## Results for crystals that contain iron: mean nearest-neighbour distance and transverse speed of sound

This table collects our PBE results for the mean nearest-neighbour distance and transverse speed of sound of 10 crystals that contain iron. We run all calculations in the unnamed code.

```
crystal	mean nearest-neighbour distance (Å)	transverse speed of sound (km/s)
Fe8CN (Fm-3m)	2.045	1.788
Fe4C (Pm-3m)	2.036	2.525
FeNi3 (Cu3Au type)	2.506	3.376
MnFeNi6 (Fm-3m)	2.515	3.391
YFeO3 (cubic perovskite)	2.041	3.438
GaFe3C (Pm-3m)	2.036	3.502
AlGaFe2 (P4/mmm)	2.496	3.535
Al2FeCo (Heusler)	2.476	4.460
Al8Fe4Co3Ni (Pm-3m)	2.467	4.507
VFeB2 (Amm2)	1.988	5.550
```

In this table, mean nearest-neighbour distance and transverse speed of sound show no clear relation. With almost equal mean nearest-neighbour distance, 2.045 Å for Fe8CN and 2.041 Å for YFeO3, the two crystals still differ clearly in transverse speed of sound (1.788 km/s and 3.438 km/s). VFeB2 gives the smallest mean nearest-neighbour distance we find in this table, 1.988 Å, while MnFeNi6 gives the largest mean nearest-neighbour distance, 2.515 Å.